**Volume per atom and density of states near the Fermi level of crystals of three elements**

This table holds calculated values of the volume per atom and density of states near the Fermi level for 15 crystals of three elements. The calculations were done in VASP at the PBE level.

```
crystal    structure  volume per atom (Å³)  DOS within 0.2 eV of the Fermi level (states/eV per atom)
Hf3Ga2W3         R32                 17.75                                                      1.056
Sc2Zr3Al3       Amm2                 20.80                                                      0.876
HfWO4         P4/mmm                 10.48                                                      0.780
CuPb2S3          P-6                 29.60                                                      0.766
Ni2BiSb        P-6m2                 18.76                                                      0.629
V3WC4          Pm-3m                  9.44                                                      0.562
Cu3CS           Amm2                 12.43                                                      0.535
Mn2NF           R-3m                 10.66                                                      0.534
InPd4Ge        P-6m2                 16.24                                                      0.456
NbW2C3          Immm                 10.74                                                      0.453
ScAuHg2      Heusler                 20.41                                                      0.435
Ta3NbC4       P4/mmm                 11.24                                                      0.336
Cu3HgC         Pm-3m                 12.95                                                      0.313
Li2AlAg      Heusler                 15.40                                                      0.311
InH2F         P4/mmm                 15.65                                                      0.070
```

For this set of crystals, the density of states near the Fermi level and the volume per atom vary without any clear link between them. Averaged over the 4 crystals that contain tungsten, the density of states near the Fermi level is 0.713 states/eV per atom, compared with 0.478 states/eV per atom for the remaining crystals.